**Point defects in crystals that contain carbon and their change in volume per atom and density of states near the Fermi level**

We tabulate the change in volume per atom and density of states near the Fermi level for 10 point defects in crystals that contain carbon. Every entry was calculated. The method is PBE, and the program is VASP.

```
crystal      crystal structure                      defect  change in volume (%)  DOS within 0.4 eV of the Fermi level (states/eV per atom)
ZrHf7C8                 P4/mmm                     6.25% S                  2.36                                                      0.167
Hf2CN                   P4/mmm   H-doped, cell of 32 atoms                  0.26                                                      0.238
Hf5C2N3                   R-3m                    16.7% Si                  3.49                                                      0.257
SiGePbC                   P3m1                      25% Sb                  4.58                                                      0.281
Ti5C2N3                   C2/m   W-doped, cell of 30 atoms                  0.19                                                      0.339
Ti3AlC2               P6_3/mmc                    16.7% Nb                  0.88                                                      0.341
TiTaNbC3                  P3m1  Mo-doped, cell of 24 atoms                 -0.70                                                      0.345
NbC                  rock salt                    12.5% Sn                  2.29                                                      0.430
Ca3Hf3Al2C2              P-4m2                     8.33% W                 -1.31                                                      0.441
HfMoC                     P3m1  Mn-doped, cell of 27 atoms                 -2.08                                                      0.558
```

SiGePbC with 25% Sb has the largest change in volume per atom in the table, at 4.58 %. Mn-doped HfMoC has the smallest, at -2.08 %. The density of states near the Fermi level mostly falls as the change in volume per atom grows. A few crystals may break this pattern. Compare NbC with 12.5% Sn with W-doped Ti5C2N3. The change in volume per atom is larger for NbC with 12.5% Sn, at 2.29 % against 0.19 %. The density of states near the Fermi level of NbC with 12.5% Sn, 0.430 states/eV per atom, is nevertheless higher than that of W-doped Ti5C2N3, 0.339 states/eV per atom.